Crystals of space group Cc: minimum direct gap and formation energy

What follows is a table of minimum direct gap and formation energy for 9 crystals of space group Cc, computed with PBE in CP2K. Only the mean atomic mass is not a calculated value here. It is taken from the formula of each crystal.

| crystal | mean atomic mass (u) | minimum direct gap (eV) | formation energy (eV/atom) |
|---|---|---|---|
| Lu4NbGaO10 | 64 | 3.50 | -3.033 |
| Ti2N2O | 28 | 1.44 | -1.877 |
| TiGeN2O | 33 | 2.59 | -1.139 |
| ZrSi2N4 | 29 | 1.91 | -1.101 |
| ScInTe3 | 109 | 1.21 | -0.823 |
| AlAuSeS | 84 | 1.91 | -0.613 |
| Zn4SnS6 | 52 | 1.29 | -0.542 |
| Au2SiS3 | 86 | 1.41 | -0.315 |
| Au2SnS3 | 101 | 1.02 | -0.155 |

Of the crystals in the table, Lu4NbGaO10 has the largest minimum direct gap (3.50 eV) and Au2SnS3 the smallest minimum direct gap (1.02 eV). There is a tendency for a larger minimum direct gap to go with a lower formation energy. It is a tendency, not a strict rule. An example that does not fit is Au2SiS3, whose minimum direct gap of 1.41 eV is larger than the 1.21 eV of ScInTe3, while its formation energy, at -0.315 eV/atom, is higher than the -0.823 eV/atom of ScInTe3. Averaged over the 3 crystals that contain oxygen, the minimum direct gap is 2.51 eV. For the remaining crystals the mean is 1.46 eV.